Table of band gap and formation energy for crystals of space group Pmmm that contain tin

The table lists the band gap and formation energy of 7 crystals of space group Pmmm that contain tin, calculated with PBE in Quantum ESPRESSO 7.5. The mean atomic mass is not a result of the calculations but follows from the formula.

```
crystal     mean atomic mass (u)  band gap (eV)  formation energy (eV/atom)
Ta2ZnSn                      136          0.000                      0.1624
Cr3SnO8                       34          0.000                     -1.7562
TiSi2SnO8                     29          1.377                     -2.2716
HfSi2SnO8                     40          1.754                     -2.2881
Si2GeSnO8                     31          1.902                     -1.9300
BaSrHfSnO6                    62          3.170                     -2.7653
BaSrZrSnO6                    53          3.171                     -2.7305
```

Where the formation energy is higher, the band gap is mostly smaller. A counterexample is Si2GeSnO8, whose formation energy of -1.9300 eV/atom is higher than the -2.2716 eV/atom of TiSi2SnO8, while its band gap, 1.902 eV, is larger than the 1.377 eV found for TiSi2SnO8.